Crystals that contain carbon compared by volume per atom and formation energy

Calculations with PBEsol in CP2K supplied the volume per atom and formation energy shown for the 9 crystals that contain carbon in this table.

| crystal | volume per atom (Å³) | formation energy (eV/atom) |
|---|---|---|
| TaSiC2 (P6_3mc) | 12.187 | 0.069 |
| Si5Ge2Sn2C (Cm) | 21.090 | 0.219 |
| Hf2Ti2CN3 (R3m) | 10.587 | -1.786 |
| Nb3AlC2 (P6_3/mmc) | 13.250 | -0.643 |
| HfTa2NbC4 (Pmm2) | 11.175 | -0.828 |
| Ta2NbPC2 (Pm) | 13.673 | -0.273 |
| TiCrCN (Cm) | 9.023 | -0.911 |
| NbSi4C5 (R3m) | 11.113 | -0.068 |
| ScMn5Sn2C2 (I4/mmm) | 13.731 | -0.037 |

At 21.090 Å³, the volume per atom of Si5Ge2Sn2C is the largest listed, whereas that of TiCrCN, at 9.023 Å³, is the smallest. There is a broad tendency for the volume per atom to follow the formation energy, so that a higher formation energy mostly comes with a larger volume per atom. Not every pair follows it, however. For TaSiC2 the formation energy is 0.069 eV/atom and for Ta2NbPC2 it is -0.273 eV/atom, so TaSiC2 has the higher formation energy, but its volume per atom of 12.187 Å³ is smaller than the 13.673 Å³ found for Ta2NbPC2.